**Mercury-doped crystals that contain selenium, calculated distance to the site's neighbours and change in volume per atom**

Calculations with LDA in CP2K 2026.2 gave distance to the site's neighbours and change in volume per atom for 6 mercury-doped crystals that contain selenium, as tabulated below.

```
crystal      crystal structure                                                              defect  mean distance to neighbours (Å)  change in volume (%)
GaSe                       R3m                                          Hg-doped, cell of 28 atoms                           2.6124                  −0.2
Al2CdSe4              I4_1/amd                                          Hg-doped, cell of 28 atoms                           2.5924                   0.2
Ga2TeSe                  P-6m2                                          Hg-doped, cell of 32 atoms                           2.7151                  −0.1
CdAg2SnSeS3                 Cm                                          Hg-doped, cell of 32 atoms                           2.5637                   1.4
ZnIn2Se4                   I-4                                          Hg-doped, cell of 35 atoms                           2.6253                  −0.6
TlBiSe2                   R-3m  Hg-doped, +2% biaxial strain in the (0001) plane, cell of 28 atoms                           3.0749                  −1.9
```

Change in volume per atom and distance to the site's neighbours tend to move in opposite directions: where change in volume per atom is larger, distance to the site's neighbours is usually smaller. An exception: Hg-doped Ga2TeSe has a change in volume per atom of −0.1 % against −0.2 % for Hg-doped GaSe, so the larger value, but a distance to the site's neighbours of 2.7151 Å against 2.6124 Å, which is larger. Values of change in volume per atom range from −1.9 % for Hg-doped TlBiSe2 to 1.4 % for Hg-doped CdAg2SnSeS3.